Formation energies for a set of crystals of space group C2/m

The table below lists the formation energies of 9 crystals of space group C2/m, as calculated with r2SCAN in GPAW. Unlike the other columns, the mean atomic mass is obtained from the formula alone and not from the calculations.

```
crystal     mean atomic mass (u)  formation energy (eV/atom)
Hf5S2N5                    85.55                     -1.7879
HfMoAs2O2                  76.05                     -1.4746
YSc2In3N6                  50.61                     -0.9906
TiMo2SnS8                  51.25                     -0.8016
ZrWSn2S8                   64.08                     -0.7993
Pb6SeS5                   123.54                     -0.6801
SnPb5Se3S3                123.98                     -0.6277
ZrNbSi4                    49.41                     -0.5163
GaAlSb2                    85.06                      0.0659
```

The formation energy ranges from -1.7879 eV/atom for Hf5S2N5 to 0.0659 eV/atom for GaAlSb2. Comparing the mean atomic mass with the formation energy across the table reveals no evident trend. Hf5S2N5 and GaAlSb2 have nearly the same mean atomic mass, 85.55 u and 85.06 u, yet differ clearly in formation energy, with -1.7879 eV/atom against 0.0659 eV/atom.